The minimum direct gap, ionisation energy and surface energy of films that contain aluminium

For 7 films that contain aluminium, the minimum direct gap, ionisation energy and surface energy come from calculations with PBEsol in ABINIT. The table collects them.

| crystal | crystal structure | film | minimum direct gap (eV) | ionisation energy (eV) | surface energy (J/m²) |
|---|---|---|---|---|---|
| Al4GaAsP4(010) | Cm | 7.8 Å | 1.46 | 5.611 | 0.915 |
| AlHO2(010) | Pnma | 4.3 Å | 3.91 | 8.480 | 1.856 |
| AlBN2(010) | Cm | 6.8 Å | 1.91 | 4.667 | 1.601 |
| Al2O3(0001) | R-3c | 8.7 Å | 4.88 | 6.679 | 1.842 |
| AlB2Sb2As(11-20) | P3m1 | 3.8 Å | 1.21 | 5.129 | 0.808 |
| AlP(11-20) | wurtzite | 3.9 Å | 2.33 | 6.013 | 0.796 |
| LiAlO2(001) | P4_12_12 | 4.7 Å | 3.50 | 6.115 | 1.705 |

Of all crystals in the table, AlHO2(010) has the highest ionisation energy and AlBN2(010) the lowest. In general, a larger minimum direct gap goes with a higher ionisation energy. AlBN2(010) and Al4GaAsP4(010) go against this. AlBN2(010) has a larger minimum direct gap (1.91 eV against 1.46 eV), yet its ionisation energy is lower (4.667 eV against 5.611 eV). The mean ionisation energy is 7.091 eV for the 3 crystals that contain oxygen, and 5.355 eV for the others.